### Density and volume per atom for a set of crystals of space group C2

For 15 crystals of space group C2, the table gives density and volume per atom. The values come from PET-OMat-S+D3(BJ) calculations run in UPET. The mean atomic mass follows directly from each formula and is not a result of the calculations.

| crystal | mean atomic mass (u) | density (g/cm³) | volume per atom (Å³) |
|---|---|---|---|
| AlGa3Bi2Sb2 | 112.2 | 6.11 | 30.512 |
| Te2Se | 111.4 | 6.34 | 29.178 |
| TaNb3P4 | 72.9 | 7.78 | 15.576 |
| Al5Ga2As7 | 57.1 | 4.15 | 22.823 |
| Cs2BiPO4 | 71.2 | 5.23 | 22.600 |
| LaLuTa2O8 | 67.0 | 8.73 | 12.740 |
| La2TaNbO8 | 56.6 | 6.79 | 13.849 |
| TiIrBr6 | 89.9 | 5.61 | 26.611 |
| In5CuTe8 | 118.5 | 5.89 | 33.372 |
| Ga6Sb2AsP3 | 69.1 | 4.92 | 23.324 |
| Hg3TeS2 | 132.2 | 8.38 | 26.205 |
| HfWO5 | 63.2 | 8.49 | 12.365 |
| Al3GaCd2Se8 | 71.9 | 4.71 | 25.364 |
| BaTi2O5 | 39.1 | 5.05 | 12.857 |
| Zn5Te2S3 | 67.8 | 4.98 | 22.602 |

Volume per atom ranges from 12.365 Å³ for HfWO5 up to 33.372 Å³ for In5CuTe8. On the whole, volume per atom follows mean atomic mass: where the mean atomic mass is higher, the volume per atom tends to be larger. TaNb3P4 and Al5Ga2As7 go against this: TaNb3P4 has the higher mean atomic mass of the two (72.9 u against 57.1 u), yet its volume per atom is smaller, 15.576 Å³ against 22.823 Å³. For the 5 entries that contain oxygen, the mean volume per atom comes to 14.882 Å³, while the rest come to 25.557 Å³.

Some of these crystals exist only on paper, and calculations like these cannot show which ones can be made.